We consider 12 point defects in crystals that contain oxygen. Their change in volume per atom and distance to the site's neighbours were calculated at the SevenNet-0 level with SevenNet and are listed in the table.

```
crystal     crystal structure                      defect  change in volume (%)  mean distance to neighbours (Å)
TiO2                   I4/mmm                    4.17% Cl                  3.16                             2.31
GaInO3                    R-3   F-doped, cell of 40 atoms                  1.02                             2.30
MgZnO2                 P4/mmm   F-doped, cell of 32 atoms                  2.10                             2.27
ScGa2InO6                  R3                      25% Zn                  2.24                             2.16
In2O3                    R-3c  Sn-doped, cell of 30 atoms                  0.31                             2.15
NbAlO4                   C2/m                    16.7% Sn                  0.97                             2.08
ScTaO4                  I-4m2   N-doped, cell of 30 atoms                  0.40                             2.05
Ba3MgNb2O9              P-3m1                      25% Ti                 −1.05                             2.03
Ba3LiRu2O9           P6_3/mmc  Pt-doped, cell of 30 atoms                  0.53                             2.02
KNbO3                     R3m                       25% W                 −2.06                             2.01
BaSrZrTiO6             P4_2/m   V-doped, cell of 40 atoms                 −1.66                             2.00
Co3O4                   Fd-3m  Fe-doped, cell of 28 atoms                  0.70                             1.91
```

The change in volume per atom ranges from −2.06 % for KNbO3 with 25% W to 3.16 % for TiO2 with 4.17% Cl. The distance to the site's neighbours and the change in volume per atom broadly rise together: a larger distance to the site's neighbours usually goes with a larger change in volume per atom.

Ba3MgNb2O9 with 25% Ti runs against this trend. Its distance to the site's neighbours is larger than that of Fe-doped Co3O4 (2.03 Å against 1.91 Å), yet its change in volume per atom is smaller (−1.05 % against 0.70 %). The same kind of deviation appears for F-doped GaInO3 relative to ScGa2InO6 with 25% Zn, since F-doped GaInO3 combines a larger distance to the site's neighbours (2.30 Å, compared with 2.16 Å) with a smaller change in volume per atom (1.02 %, compared with 2.24 %).